For 11 crystals that contain oxygen, we calculated the minimum direct gap and density with revTPSS, using VASP, and the results are collected in the table below. The column for mean atomic mass is derived from each formula and does not depend on the calculations.

```
crystal,minimum direct gap (eV),mean atomic mass (u),density (g/cm³)
SiO2 (C222_1),5.9,20,2.113
BSbO4 (P3_121),2.5,33,4.720
BSbO4 (P6_422),2.3,33,3.668
SnO2 (P6_3/mmc),1.8,50,2.859
PbAs2O6 (P-31m),2.7,50,6.504
ZrHfO4 (P-4m2),4.4,56,8.278
WO3 (P4/ncc),1.0,58,6.946
PbSb2O6 (P-31m),2.4,61,6.827
BaSn2PbO6 (Amm2),1.7,68,7.928
LaLuO3 (cubic perovskite),1.5,72,8.335
Cs2Rb2Br2O (I4/mmm),0.7,88,3.456
```

As a rule, though not without exceptions, a larger minimum direct gap goes along with a lower mean atomic mass in this set. An exception is ZrHfO4: its minimum direct gap is larger than that of BSbO4 (P6_422) (4.4 eV against 2.3 eV), yet its mean atomic mass is higher (56 u against 33 u).